**Mean nearest-neighbour distance, density, Debye temperature and longitudinal speed of sound in a set of crystals that contain hafnium**

The table below lists the mean nearest-neighbour distance, density, Debye temperature and longitudinal speed of sound of 12 crystals that contain hafnium, all calculated with MACE-MPA-0 in MACE 0.3.16.

| crystal | structure | mean nearest-neighbour distance (Å) | density (g/cm³) | elastic Debye temperature (K) | longitudinal speed of sound (km/s) |
|---|---|---|---|---|---|
| HfTiNb2N4 | Pmm2 | 2.188 | 9.1 | 642.7 | 7.6 |
| MgHfB2O6 | R-3 | 1.535 | 5.3 | 586.8 | 6.7 |
| HfNbO4 | P2_1/c | 2.073 | 7.4 | 451.2 | 6.4 |
| Sr3Hf2TaO9 | P4/mmm | 2.215 | 7.5 | 473.2 | 6.2 |
| Hf2CrCN2 | I4/mmm | 2.168 | 11.5 | 497.3 | 6.0 |
| HfTiNb4Mn2P4 | Pm | 2.479 | 7.9 | 426.8 | 5.9 |
| MgHf2O5 | Cmcm | 2.032 | 7.1 | 416.4 | 5.5 |
| HfTa3NbC5 | Cm | 2.243 | 12.1 | 348.1 | 5.5 |
| Hf2Al3Rh | R-3m | 2.718 | 8.9 | 385.8 | 5.2 |
| Hf5As4C | R-3m | 2.583 | 11.0 | 326.2 | 4.7 |
| Zr3Hf2Se10 | R-3m | 2.711 | 7.1 | 291.2 | 4.5 |
| SrHfZn2 | P4/mmm | 2.998 | 7.2 | 244.5 | 3.6 |

The highest Debye temperature belongs to HfTiNb2N4 (642.7 K). The lowest Debye temperature belongs to SrHfZn2 (244.5 K). On the whole, the Debye temperature goes up with the longitudinal speed of sound: where the longitudinal speed of sound is higher, the Debye temperature tends to be higher too. The tendency does not hold everywhere. Compare HfNbO4 and Hf2CrCN2: the longitudinal speed of sound is 6.4 km/s for HfNbO4 and 6.0 km/s for Hf2CrCN2, while the Debye temperature is 451.2 K for HfNbO4 and 497.3 K for Hf2CrCN2, so the Debye temperature of HfNbO4 is lower.